Crystals that contain aluminium: formation energy and mean nearest-neighbour distance

All the values in the table below come from calculations, not measurements: PET-MAD-S 1.6 in UPET 0.3.1 was used to work out the formation energy and mean nearest-neighbour distance of 11 crystals that contain aluminium.

\begin{tabular}{lrrr}
\hline
crystal & structure & formation energy (eV/atom) & mean nearest-neighbour distance (Å) \\
\hline
Al3BC3 & P6\_3/mmc & 0.628 & 1.988 \\
AlGaW2B2 & Amm2 & -0.259 & 2.166 \\
Al3Ga3Sb5As & P3m1 & -0.272 & 2.609 \\
Al2InSb2As & Cm & -0.323 & 2.573 \\
LaAl2GaSb4 & Cm & -0.359 & 2.710 \\
AlIn5P6 & P3m1 & -0.413 & 2.505 \\
AlGaIn4As6 & Cm & -0.414 & 2.557 \\
Al3Ga3Sb2As2P2 & Pm & -0.430 & 2.438 \\
Al2Ga2SbAs3 & R3m & -0.447 & 2.478 \\
Al5GaSbAs3P2 & Cm & -0.518 & 2.432 \\
Al2Pt & antifluorite & -0.964 & 2.561 \\
\hline
\end{tabular}

The formation energy ranges from −0.964 eV/atom for Al2Pt up to 0.628 eV/atom for Al3BC3. Sorting the table by formation energy does not put the mean nearest-neighbour distance into any recognisable order.